The table below lists density, mean nearest-neighbour distance and effective electron mass for 16 crystals of space group Pm. All values were calculated with r2SCAN in VASP.

\begin{tabular}{lrrr}
\hline
crystal & density (g/cm³) & mean nearest-neighbour distance (Å) & electron mass (mₑ) \\
\hline
Y2ScIn5N8 & 7.24 & 2.3146 & 0.15 \\
BaCaZrHfO6 & 6.40 & 2.1508 & 0.66 \\
La2In2N3F3 & 6.23 & 2.2203 & 0.39 \\
MgHg3S4 & 6.21 & 2.5096 & 0.09 \\
ZnCd2HgSe4 & 6.10 & 2.5626 & 0.07 \\
Ge5SnN8 & 5.40 & 1.8490 & 0.23 \\
Mg2Zn5CdO8 & 5.17 & 1.9773 & 0.23 \\
AlIn3As4 & 5.17 & 2.5494 & 0.05 \\
MgZn3O4 & 4.99 & 1.9681 & 0.24 \\
Si3Sn3N8 & 4.94 & 1.8131 & 0.31 \\
Si3GeSn2N8 & 4.85 & 1.8086 & 0.34 \\
Mg3ZnCd2O6 & 4.80 & 2.0026 & 0.26 \\
NaAuH2S2 & 4.54 & 1.7508 & 0.27 \\
ScAl2InN4 & 4.49 & 1.9418 & 0.27 \\
Si2SnN4 & 4.49 & 1.7694 & 0.39 \\
AlGa4In3P8 & 4.19 & 2.3928 & 0.15 \\
\hline
\end{tabular}

The trend is negative. Crystals whose mean nearest-neighbour distance is larger usually show a smaller effective electron mass. An exception: La2In2N3F3 has a larger mean nearest-neighbour distance than Ge5SnN8 (2.2203 Å, 1.8490 Å), but a larger effective electron mass (0.39 mₑ, 0.23 mₑ). Compare also BaCaZrHfO6 with NaAuH2S2. The mean nearest-neighbour distance is larger for BaCaZrHfO6 (2.1508 Å) than for NaAuH2S2 (1.7508 Å). The effective electron mass does not follow. It is larger for BaCaZrHfO6 (0.66 mₑ) than for NaAuH2S2 (0.27 mₑ). The mean nearest-neighbour distance ranges from 1.7508 Å for NaAuH2S2 to 2.5626 Å for ZnCd2HgSe4.